### Worked example with nitrogen-doped crystals that contain oxygen and their maximum atomic spin moment and gap between filled and empty levels

In this example we computed the maximum atomic spin moment and gap between filled and empty levels of 12 nitrogen-doped crystals that contain oxygen. Every calculation used LDA and was run in CP2K. As a first step, done beforehand, the crystal structures had been relaxed with r2SCAN.

```
crystal    crystal structure                            defect  max. spin moment of an atom (μB)  gap between filled and empty levels (eV)
ZrO2                P4_2/nmc         N-doped, cell of 24 atoms                             0.671                                       0.1
CdH2O2                     –  N-doped, sheet, cell of 35 atoms                             0.682                                       0.0
MoO3                  P2_1/c         N-doped, cell of 32 atoms                             0.758                                       0.2
MgZnO2                    Pm         N-doped, cell of 32 atoms                             0.759                                       0.1
AlInO3                   R-3         N-doped, cell of 40 atoms                             0.803                                       0.5
Rb2MoO4                 C2/m         N-doped, cell of 28 atoms                             0.820                                       0.3
ScAl2GaO6               Imm2         N-doped, cell of 40 atoms                             0.836                                       1.1
GeSnO4                  P2/c         N-doped, cell of 24 atoms                             0.906                                       1.1
K2O             antifluorite         N-doped, cell of 24 atoms                             0.982                                       0.0
PbO2                    Pa-3         N-doped, cell of 48 atoms                             0.995                                       0.0
MnHO2                 P2_1/c         N-doped, cell of 32 atoms                             3.797                                       0.2
Mn2CrO4                 C2/c         N-doped, cell of 28 atoms                             4.546                                       0.3
```

We also compared the maximum atomic spin moment with the gap between filled and empty levels, but in this table the two showed no clear relation. Of all the crystals, N-doped Mn2CrO4 had the largest maximum atomic spin moment (4.546 μB), while N-doped ZrO2 had the smallest (0.671 μB). A close look at N-doped Rb2MoO4 and N-doped ScAl2GaO6 was useful. Their maximum atomic spin moment was almost equal, 0.820 μB and 0.836 μB, yet the gap between filled and empty levels was 0.3 eV for N-doped Rb2MoO4 and 1.1 eV for N-doped ScAl2GaO6.